# Formation energy, maximum atomic spin moment and density for crystals that contain tantalum

Calculated formation energy, maximum atomic spin moment and density of 11 crystals that contain tantalum are given below. Method: r2SCAN. Program: GPAW. Mean atomic mass: from the formula, not from the calculations.

| crystal | structure | formation energy (eV/atom) | max. spin moment of an atom (μB) | mean atomic mass (u) | density (g/cm³) |
|---|---|---|---|---|---|
| TaVO4 | I4_1md | -2.92 | 1.800 | 49.31 | 7.4 |
| Ta2NiO6 | Cmmm | -2.64 | 1.696 | 57.40 | 8.4 |
| TaVFe2O8 | Amm2 | -2.20 | 4.111 | 39.30 | 5.2 |
| TaFeO4 | Cmcm | -2.30 | 4.127 | 50.13 | 6.4 |
| TaNb2Cr3N6 | P31m | -0.73 | 2.086 | 50.57 | 7.1 |
| HfTiTaO6 | Imm2 | -3.18 | 0.801 | 55.92 | 9.1 |
| Ta2CuO6 | Cmmm | -2.49 | 0.693 | 57.94 | 8.3 |
| TaAlCo6 | P-6m2 | -0.06 | 1.403 | 70.19 | 9.9 |
| TiTaCoRu | P4mm | -0.47 | 1.613 | 97.20 | 11.0 |
| TaIr2MoSi2 | Pmn2_1 | -0.72 | 0.797 | 119.58 | 13.7 |
| Ta2CuO6 | P4_2/mnm | -2.52 | 0.706 | 57.94 | 8.4 |

Maximum atomic spin moment ranges from 0.693 μB for Ta2CuO6 (Cmmm) to 4.127 μB for TaFeO4. Mean atomic mass and maximum atomic spin moment tend to move in opposite directions: where mean atomic mass is higher, maximum atomic spin moment is mostly smaller. TiTaCoRu and Ta2CuO6 (Cmmm) depart from this. The mean atomic mass of TiTaCoRu is higher (97.20 u against 57.94 u), but its maximum atomic spin moment is larger (1.613 μB against 0.693 μB). Although TaVO4 and TaFeO4 are nearly equal in mean atomic mass, at 49.31 u and 50.13 u, their maximum atomic spin moment differs clearly, at 1.800 μB and 4.127 μB.